**Films that contain platinum: maximum atomic spin moment and density of states near the Fermi level**

Calculations with LDA in SIESTA 5.4.2 provided the maximum atomic spin moment and density of states near the Fermi level of the 10 films that contain platinum in the table.

| crystal | crystal structure | film | max. spin moment of an atom (μB) | DOS within 0.2 eV of the Fermi level (states/eV per atom) |
|---|---|---|---|---|
| Ni3Cu2Pt(11-20) | – | 7 Å, Pt at the surface | 0.677 | 1.344 |
| Ni6Pt(100) | C2/m | 9.9 Å | 0.701 | 1.709 |
| Ni3Pt2(100) | – | 8 Å, Pt at the surface | 0.803 | 1.686 |
| Fe2CoNi2Pt(100) | – | 12 Å, Pt at the surface | 2.224 | 1.202 |
| Fe2PdPt(110) | Pmmm | 6.5 Å | 2.959 | 0.867 |
| CrPtSbP(10-10) | – | 7 Å, P at the surface | 3.004 | 0.614 |
| CrPtSbAs(10-10) | – | 7 Å, As at the surface | 3.098 | 0.536 |
| CrPtSb2(10-10) | – | 7 Å, Sb at the surface | 3.111 | 0.511 |
| CrPtBiSb(10-10) | – | 7 Å, Bi at the surface | 3.130 | 0.546 |
| MnPtSb(110) | half-Heusler | 8.8 Å | 3.949 | 0.307 |

A higher density of states near the Fermi level is mostly accompanied by a smaller maximum atomic spin moment in this table. An exception is Ni6Pt(100): its density of states near the Fermi level is higher than that of Ni3Cu2Pt(11-20) (1.709 states/eV per atom against 1.344 states/eV per atom), yet its maximum atomic spin moment is larger (0.701 μB against 0.677 μB). A mean density of states near the Fermi level of 1.485 states/eV per atom is found for the 4 crystals that contain nickel, and one of 0.564 states/eV per atom for the rest. With 1.709 states/eV per atom, the density of states near the Fermi level of Ni6Pt(100) is the highest in the set. With 0.307 states/eV per atom, that of MnPtSb(110) is the lowest.